I calculated the change in volume per atom and distance to the site's neighbours of 7 arsenic-doped crystals with PET-OMat-S+D3(BJ) in UPET 0.3.1 and list the results in the table below.

```json
[
  {"crystal": "Te", "crystal structure": "P3_221", "defect": "As-doped, +1% biaxial strain in the (0001) plane, cell of 27 atoms", "change in volume (%)": -1.7, "mean distance to neighbours (Å)": 2.77},
  {"crystal": "SiSe2", "crystal structure": "Ibam", "defect": "As-doped, cell of 36 atoms", "change in volume (%)": -0.8, "mean distance to neighbours (Å)": 2.35},
  {"crystal": "GaSe", "crystal structure": "P6_3/mmc", "defect": "As-doped, cell of 32 atoms", "change in volume (%)": -0.5, "mean distance to neighbours (Å)": 2.42},
  {"crystal": "ZrHfS4", "crystal structure": "P-3m1", "defect": "As-doped, +1.5% biaxial strain in the (0001) plane, cell of 24 atoms", "change in volume (%)": 0.1, "mean distance to neighbours (Å)": 2.69},
  {"crystal": "Al2SeS", "crystal structure": "P-6m2", "defect": "As-doped, cell of 72 atoms", "change in volume (%)": 0.3, "mean distance to neighbours (Å)": 2.42},
  {"crystal": "Ga2S3", "crystal structure": "P6_1", "defect": "As-doped, cell of 30 atoms", "change in volume (%)": 0.4, "mean distance to neighbours (Å)": 2.44},
  {"crystal": "Zn3CdS4", "crystal structure": "P3m1", "defect": "As-doped, cell of 32 atoms", "change in volume (%)": 0.7, "mean distance to neighbours (Å)": 2.49}
]
```

The distance to the site's neighbours does not follow the change in volume per atom in any clear way here. Among the crystals, 3 contain selenium. Their mean distance to the site's neighbours is 2.40 Å, compared with 2.60 Å for the others.